# Maximum atomic spin moment and density of states near the Fermi level across crystals of space group R-3

The table lists the maximum atomic spin moment and density of states near the Fermi level of 9 crystals of space group R-3, calculated with r2SCAN in VASP. The structures were relaxed beforehand with PBE, a different method. The mean atomic mass column is derived from the formula, not computed.

```
crystal    max. spin moment of an atom (μB)  DOS within 0.2 eV of the Fermi level (states/eV per atom)  mean atomic mass (u)
Cr2Te3                                3.442                                                        0.2                 97.36
La2MnAlO6                             3.713                                                        0.3                 45.57
La2MgMoO6                             1.627                                                        0.5                 49.41
FeCoO3                                3.770                                                        0.7                 32.55
MgOsO3                                0.863                                                        0.4                 52.51
V2Te3                                 2.203                                                        0.8                 96.94
FeNiO3                                3.401                                                        0.3                 32.51
La2MgCrO6                             2.053                                                        0.5                 45.01
CuSnF6                                0.815                                                        0.5                 37.03
```

Across these crystals, maximum atomic spin moment and density of states near the Fermi level do not follow each other in any clear way. Mean maximum atomic spin moment: 1.514 μB for the 3 crystals that contain magnesium, 2.891 μB for the others. La2MnAlO6 (3.713 μB) and FeCoO3 (3.770 μB) hardly differ in maximum atomic spin moment, but their density of states near the Fermi level is 0.3 states/eV per atom and 0.7 states/eV per atom. The maximum atomic spin moment ranges from 0.815 μB for CuSnF6 to 3.770 μB for FeCoO3.